### Distance to the site's neighbours and change in volume per atom for a set of zinc-doped crystals

The table lists 10 zinc-doped crystals together with their distance to the site's neighbours and change in volume per atom, calculated with PBEsol in GPAW.

```
crystal	crystal structure	defect	mean distance to neighbours (Å)	change in volume (%)
GaCuS2	I-42d	Zn-doped, cell of 32 atoms	2.3096	-0.30
CoSi2	fluorite	Zn-doped, cell of 24 atoms	2.3775	0.98
NaAlSi	P4/nmm	Zn-doped, cell of 24 atoms	2.5600	0.19
In2CuTe4	I-4	Zn-doped, cell of 35 atoms	2.6231	-1.59
GaInAu	half-Heusler	Zn-doped, cell of 24 atoms	2.6248	-1.64
SrLi3GaTe4	P-43m	Zn-doped, cell of 36 atoms	2.6581	0.31
WSiGe	I4mm	Zn-doped, cell of 27 atoms	2.6803	0.39
TiAl4Cu	I4/mmm	Zn-doped, cell of 24 atoms	2.6834	0.83
TiAl10Mo	P312	Zn-doped, cell of 36 atoms	2.7967	-0.08
TlMo3Te3	P6_3/m	Zn-doped, cell of 28 atoms	3.4734	-1.29
```

- Of all crystals listed, Zn-doped TlMo3Te3 has the largest distance to the site's neighbours (3.4734 Å) and Zn-doped GaCuS2 the smallest (2.3096 Å).
- A relation between the change in volume per atom and the distance to the site's neighbours is not apparent from these data.
- The 3 crystals that contain tellurium have a mean distance to the site's neighbours of 2.9182 Å. For the remaining crystals the mean is 2.5760 Å.